# Comparison of outward shift of the neighbours, maximum shift of a host atom and defect formation energy across zinc vacancies

For 15 zinc vacancies, we calculated the outward shift of the neighbours, maximum shift of a host atom and defect formation energy with PBEsol in Quantum ESPRESSO, and the results are collected below.

```
crystal      crystal structure                                                                  defect  mean outward shift of neighbours (Å)  max. shift of a host atom (Å)  defect formation energy (eV)
ZnAl2O4                 spinel                                            Zn vacancy, cell of 27 atoms                                   0.1                           0.09                           6.5
Zn2Al3GaO8                R-3m                                            Zn vacancy, cell of 27 atoms                                   0.1                           0.11                           6.5
ZnCdO2                    P3m1                              Zn vacancy (site 1 of 2), cell of 31 atoms                                   0.2                           0.22                           5.7
Zn5CdO6                     R3                              Zn vacancy (site 1 of 3), cell of 23 atoms                                   0.2                           0.50                           5.5
MgZn4CdO6                 P3m1                              Zn vacancy (site 1 of 4), cell of 35 atoms                                   0.4                           0.42                           5.4
Zn3BeO4                  I-42m                              Zn vacancy (site 1 of 2), cell of 31 atoms                                   0.2                           0.22                           5.0
MgZn2O3                  P-3m1    Zn vacancy, +3% biaxial strain in the (0001) plane, cell of 23 atoms                                   0.1                           0.15                           4.7
Zn5CdS6                   P3m1                              Zn vacancy (site 3 of 5), cell of 47 atoms                                  -0.1                           0.16                           4.1
Zn2SeS                    P3m1                              Zn vacancy (site 1 of 6), cell of 35 atoms                                  -0.2                           0.23                           3.0
NbZn3               Cu3Au type                                            Zn vacancy, cell of 31 atoms                                   0.0                           0.04                           2.5
ZnS                        R3m                              Zn vacancy (site 5 of 5), cell of 39 atoms                                  -0.1                           0.17                           2.4
ZnGeN2                    R-3m                                            Zn vacancy, cell of 27 atoms                                   0.1                           0.09                           2.3
Zn2CdHg3Te6               P3m1                              Zn vacancy (site 2 of 2), cell of 35 atoms                                  -0.1                           0.43                           2.0
NaZnAs                  P4/nmm  Zn vacancy, +2.25% biaxial strain in the (001) plane, cell of 23 atoms                                   0.0                           0.11                           1.3
Zn11Co2                  I-43m                              Zn vacancy (site 2 of 3), cell of 25 atoms                                  -0.1                           0.23                           0.9
```

Across these crystals, the outward shift of the neighbours and the maximum shift of a host atom do not appear to be related in any obvious way. Of the crystals in the table, 5 contain cadmium. Their mean maximum shift of a host atom is 0.35 Å, while that of the others is 0.14 Å. The maximum shift of a host atom is largest for the Zn vacancy in Zn5CdO6 and smallest for the Zn vacancy in NbZn3, at 0.50 Å and 0.04 Å respectively. These are neutral defects. Their energies assume that atoms are exchanged with the pure elements.